**Calculated mean nearest-neighbour distance, band gap and density for crystals of space group C2**

For 14 crystals of space group C2, the mean nearest-neighbour distance, band gap and density were calculated with LDA using VASP, and the results are collected below. The column for the mean atomic mass is taken from the formula rather than from the calculations.

| crystal | mean atomic mass (u) | mean nearest-neighbour distance (Å) | band gap (eV) | density (g/cm³) |
|---|---|---|---|---|
| Si3GeO8 | 24 | 1.6264 | 4.81 | 2.84 |
| YScSi2O7 | 27 | 1.7199 | 4.76 | 3.85 |
| LaYSi2O7 | 36 | 1.7469 | 4.72 | 4.49 |
| MgGe2SnO7 | 36 | 1.8171 | 2.67 | 5.00 |
| Mg8S3O5 | 23 | 2.0435 | 1.31 | 2.49 |
| Au4S3O3 | 93 | 2.1053 | 0.24 | 9.53 |
| Tl2Cu2Se3S | 101 | 2.3680 | 0.00 | 7.10 |
| GeSnTe2S2 | 85 | 2.3887 | 0.21 | 4.82 |
| Al2GaAg3Se6 | 77 | 2.4456 | 0.33 | 5.43 |
| Ta2Nb2AsP3 | 89 | 2.5126 | 0.00 | 9.46 |
| Ti2Si3Ge | 42 | 2.5324 | 0.00 | 4.99 |
| TeSe | 103 | 2.6733 | 0.00 | 6.32 |
| Ta2Nb2Bi3As | 156 | 2.7099 | 0.00 | 12.52 |
| Al3Hg5 | 135 | 2.7339 | 0.00 | 10.76 |

The 4 crystals that contain silicon have a mean band gap of 3.57 eV, the others one of 0.48 eV. Crystals with a larger mean nearest-neighbour distance mostly have a smaller band gap. Al2GaAg3Se6 does not fit this tendency. Its mean nearest-neighbour distance is larger than that of Tl2Cu2Se3S (2.4456 Å against 2.3680 Å), yet its band gap is larger (0.33 eV against 0.00 eV).